For each of 8 crystals of space group I-42m the table gives effective electron mass and lattice parameter c from N12 calculations run in VASP.

```json
[
  {"crystal": "NaCu2SbS4", "electron mass (mₑ)": 0.21, "c (Å)": 10.1771},
  {"crystal": "LiCu2SbS4", "electron mass (mₑ)": 0.20, "c (Å)": 10.5515},
  {"crystal": "MgCu2GeSe4", "electron mass (mₑ)": 0.07, "c (Å)": 11.0394},
  {"crystal": "LiAlCd2Se4", "electron mass (mₑ)": 0.17, "c (Å)": 11.3868},
  {"crystal": "AlCd2AgSe4", "electron mass (mₑ)": 0.10, "c (Å)": 11.5561},
  {"crystal": "AlCd2AuSe4", "electron mass (mₑ)": 0.05, "c (Å)": 11.6569},
  {"crystal": "Mg2InAgSe4", "electron mass (mₑ)": 0.14, "c (Å)": 11.6949},
  {"crystal": "Ca2InAgSe4", "electron mass (mₑ)": 0.22, "c (Å)": 12.2800}
]
```

Of all entries, Ca2InAgSe4 reaches the largest effective electron mass, 0.22 mₑ, while AlCd2AuSe4 has the smallest effective electron mass, 0.05 mₑ. Here the effective electron mass gives no clear indication of the lattice parameter c. Mean effective electron mass: 0.11 mₑ for the 3 crystals that contain cadmium, 0.17 mₑ for the remaining ones.